### Table of crystals that contain sodium with minimum direct gaps

The following table holds minimum direct gaps of 12 crystals that contain sodium, as computed with PBE in Elk. The structures come from an earlier relaxation with r2SCAN, a different method from the one used here. The mean atomic mass is not a calculated result. It follows directly from the formula.

```
crystal         structure  minimum direct gap (eV)  mean atomic mass (u)
NaTaN2               R-3m                      1.9                  58.0
NaCl            rock salt                      5.2                  29.2
NaTaO3   cubic perovskite                      3.1                  50.4
Na2PbO2              C2/c                      2.1                  57.0
NaSbN2               R-3m                      2.1                  43.2
NaBr            rock salt                      4.2                  51.4
Na3TlF6             Fm-3m                      3.6                  38.7
NaNbN2               R-3m                      1.3                  36.0
Na3InF6             Fm-3m                      4.9                  29.8
Na2IBr             P4/mmm                      3.9                  63.2
NaI             rock salt                      3.7                  74.9
NaNbO3   cubic perovskite                      2.5                  32.8
```

For this set, knowing the mean atomic mass tells us little about the minimum direct gap. We follow one element down its group while the rest stays fixed: NaCl 5.2 eV, NaBr 4.2 eV, NaI 3.7 eV. The minimum direct gap drops at every step.